Crystals of three elements and their density, maximum zone-centre phonon frequency without LO shift and volume per atom

For this table we took 10 crystals of three elements and ran MACE-MPA-0 calculations in MACE to get their density, maximum zone-centre phonon frequency without LO shift and volume per atom. Mean atomic mass was taken straight from the formula rather than from the calculations.

| crystal | structure | density (g/cm³) | mean atomic mass (u) | max. phonon at Γ, no LO shift (cm⁻¹) | volume per atom (Å³) |
|---|---|---|---|---|---|
| LuYHg6 | R-3m | 13.0 | 183.4 | 113.4 | 23.38 |
| CdPbSe2 | P3m1 | 5.7 | 119.4 | 154.1 | 35.03 |
| TaNbCo6 | Fm-3m | 10.7 | 78.4 | 261.1 | 12.18 |
| TlSbS3 | Pnma | 5.5 | 84.5 | 276.2 | 25.41 |
| ZrMoN2 | P4/mmm | 7.9 | 53.8 | 419.3 | 11.31 |
| Zn3GeO4 | P3m1 | 5.1 | 41.6 | 538.4 | 13.53 |
| SrZr3O6 | R32 | 5.6 | 45.7 | 601.8 | 13.58 |
| Ti4CN3 | C2/m | 5.3 | 30.7 | 649.4 | 9.64 |
| CoPtB2 | Pmn2_1 | 11.7 | 68.9 | 650.2 | 9.79 |
| LuAlO3 | R32 | 7.5 | 50.0 | 667.4 | 11.12 |

For maximum zone-centre phonon frequency without LO shift, the range ran from 113.4 cm⁻¹ for LuYHg6 up to 667.4 cm⁻¹ for LuAlO3. As a tendency rather than a strict rule, the crystals with the larger volumes per atom had the lower maximum zone-centre phonon frequencies without LO shift. SrZr3O6 and TaNbCo6 were among the cases that broke the trend. With 13.58 Å³, SrZr3O6 had a volume per atom that was larger than the 12.18 Å³ of TaNbCo6, and still its maximum zone-centre phonon frequency without LO shift of 601.8 cm⁻¹ was higher than the 261.1 cm⁻¹ of TaNbCo6.